**Work function and surface energy: values for films with (100) faces**

Listed here are 13 films with (100) faces with their work function and surface energy. The values were calculated with PBEsol, using GPAW with local orbitals.

```
crystal       crystal structure    film  work function (eV)  surface energy (J/m²)
CoB(100)                   Pnma   7.6 Å                 4.0                  3.905
RuP2(100)                  Pnnm  12.8 Å                 5.0                  2.800
PdPtSi2(100)             Pmn2_1   5.3 Å                 4.8                  1.755
TiPtGe2(100)             Pmn2_1   5.5 Å                 4.5                  1.638
ZrPtSi2(100)             Pmn2_1   8.1 Å                 4.2                  1.413
ZnAl4Cu(100)               I422  12.2 Å                 4.4                  1.236
TiRuO4(100)                Cmmm   6.5 Å                 5.9                  1.025
Pt2SiGe(100)               Pmma   7.3 Å                 5.1                  0.905
MgCuSe2(100)             Pmn2_1   6.0 Å                 5.5                  0.559
KGa2In2(100)             I4/mmm   4.6 Å                 3.3                  0.533
SnSb(100)                  Pmna  12.0 Å                 4.1                  0.459
LiSbTe2(100)            P-42_1m   3.7 Å                 4.8                  0.452
In2Te5(100)                I4/m   4.0 Å                 5.3                  0.402
```

In this table the highest surface energy belongs to CoB(100) (3.905 J/m²) and the lowest to In2Te5(100) (0.402 J/m²). Sorting the crystals by work function leaves the surface energy without any clear pattern. Close agreement in work function between RuP2(100) and Pt2SiGe(100) (5.0 eV against 5.1 eV) is not matched in surface energy, where the values are 2.800 J/m² and 0.905 J/m².